**Computed elastic constant C33, longitudinal speed of sound, minimum optical phonon frequency and transverse speed of sound across crystals that contain nitrogen**

Using the unnamed code with r2SCAN, we obtained the elastic constant C33, longitudinal speed of sound, minimum optical phonon frequency and transverse speed of sound of 12 crystals that contain nitrogen, listed below.

```
crystal	C33 (GPa)	longitudinal speed of sound (km/s)	min. optical phonon at Γ (cm⁻¹)	transverse speed of sound (km/s)
Zr3CN2 (I4/mmm)	508.1	8.33	175.76	5.01
AlGa5N6 (R3)	403.3	7.91	150.10	4.54
HfNb3N4 (P-6m2)	651.0	7.68	94.10	4.48
Zr2TiTaN4 (P4/mmm)	588.4	7.65	126.56	4.36
TaNb2CN2 (P-6m2)	813.1	7.59	130.15	4.45
NbW2CN2 (P-6m2)	855.0	7.34	140.44	4.35
TaMo2C2N (P-3m1)	503.7	7.04	70.30	3.72
Ta2MoN3 (P-6m2)	751.3	6.95	120.11	3.96
VW3N4 (P-6m2)	766.7	6.85	81.19	3.82
AlGa2In3N6 (P3m1)	326.8	6.51	52.79	3.47
Hf2TaC2N (P-3m1)	522.3	6.36	101.25	3.84
AcN (wurtzite)	79.6	3.60	64.83	1.50
```

Zr3CN2 shows the highest minimum optical phonon frequency in the table, at 175.76 cm⁻¹, while AlGa2In3N6 shows the lowest, at 52.79 cm⁻¹. The minimum optical phonon frequency and the transverse speed of sound broadly rise together: where the minimum optical phonon frequency is higher, the transverse speed of sound is mostly higher. For NbW2CN2 and HfNb3N4 the pattern is reversed: NbW2CN2 leads in minimum optical phonon frequency (140.44 cm⁻¹ against 94.10 cm⁻¹), yet its transverse speed of sound is lower (4.35 km/s against 4.48 km/s).